**Table of mean nearest-neighbour distance, maximum zone-centre phonon frequency without LO shift, longitudinal speed of sound and Young's modulus for crystals of space group Cm that contain antimony**

For 9 crystals of space group Cm that contain antimony, the mean nearest-neighbour distance, maximum zone-centre phonon frequency without LO shift, longitudinal speed of sound and Young's modulus were calculated with PET-OMat-S using UPET. The results are given in the table below.

| crystal | mean nearest-neighbour distance (Å) | max. phonon at Γ, no LO shift (cm⁻¹) | longitudinal speed of sound (km/s) | Young's modulus (GPa) |
|---|---|---|---|---|
| In5BiSb4 | 2.88 | 165.1 | 3.0 | 36.76 |
| TaNbSb2 | 2.80 | 232.0 | 4.6 | 159.09 |
| In4AuSb5 | 2.80 | 159.1 | 2.9 | 23.12 |
| In6SbAs5 | 2.69 | 207.5 | 3.8 | 60.05 |
| AlGa5Sb6 | 2.69 | 303.8 | 4.0 | 68.55 |
| Al2In4Sb3As3 | 2.66 | 311.2 | 3.9 | 57.70 |
| In4SbAsP2 | 2.63 | 288.4 | 4.0 | 63.89 |
| Ga5Sb4As | 2.61 | 231.5 | 4.0 | 73.29 |
| In4SbPN2 | 2.33 | 472.3 | 4.0 | 61.92 |

The maximum zone-centre phonon frequency without LO shift was highest for In4SbPN2 (472.3 cm⁻¹) and lowest for In4AuSb5 (159.1 cm⁻¹). A tendency was seen for the mean nearest-neighbour distance to be smaller in crystals with a higher maximum zone-centre phonon frequency without LO shift. An exception was AlGa5Sb6, whose maximum zone-centre phonon frequency without LO shift of 303.8 cm⁻¹ exceeded the 231.5 cm⁻¹ of Ga5Sb4As, while its mean nearest-neighbour distance of 2.69 Å was larger than the 2.61 Å of Ga5Sb4As.